## Table of maximum shift of a host atom and defect formation energy for point defects in crystals that contain sulfur

The table lists the maximum shift of a host atom and defect formation energy of 7 point defects in crystals that contain sulfur, calculated with MACE-MPA-0 in MACE.

| crystal | crystal structure | defect | max. shift of a host atom (Å) | defect formation energy (eV) |
|---|---|---|---|---|
| OsS2 | Pa-3 | Os-on-S antisite, cell of 24 atoms | 0.1 | 4.84 |
| NbW2S6 | – | S vacancy (next to 2 Nb and 1 W), sheet, cell of 26 atoms | 0.1 | 2.67 |
| Mo3Te2Se3S | – | Se vacancy (site 2 of 3), sheet, cell of 26 atoms | 0.1 | 2.66 |
| Co2NiS4 | spinel | S-on-Co antisite, cell of 28 atoms | 0.1 | 2.44 |
| Ga2SeS | – | Ga vacancy (next to 1 Ga, 1 S and 2 Se), sheet, cell of 35 atoms | 0.7 | 2.42 |
| Pd3Pb2S2 | R-3m | Pd-on-Pb antisite (6-fold site), cell of 28 atoms | 0.1 | 1.53 |
| Ge2TeS | Cm | Ge interstitial, cell of 37 atoms | 1.5 | 0.78 |

The maximum shift of a host atom and the defect formation energy tend to move in opposite directions: a larger maximum shift of a host atom usually comes with a lower defect formation energy. The Ga vacancy in Ga2SeS and the Pd-on-Pb antisite in Pd3Pb2S2 run counter to this tendency. The maximum shift of a host atom of the Ga vacancy in Ga2SeS (0.7 Å) exceeds that of the Pd-on-Pb antisite in Pd3Pb2S2 (0.1 Å), whereas the defect formation energy of the Ga vacancy in Ga2SeS (2.42 eV) is higher than that of the Pd-on-Pb antisite in Pd3Pb2S2 (1.53 eV). The defect formation energy is highest for the Os-on-S antisite in OsS2, at 4.84 eV, and lowest for the Ge interstitial in Ge2TeS, at 0.78 eV. Only neutral defects are considered. Their energies assume that atoms are exchanged with the pure elements.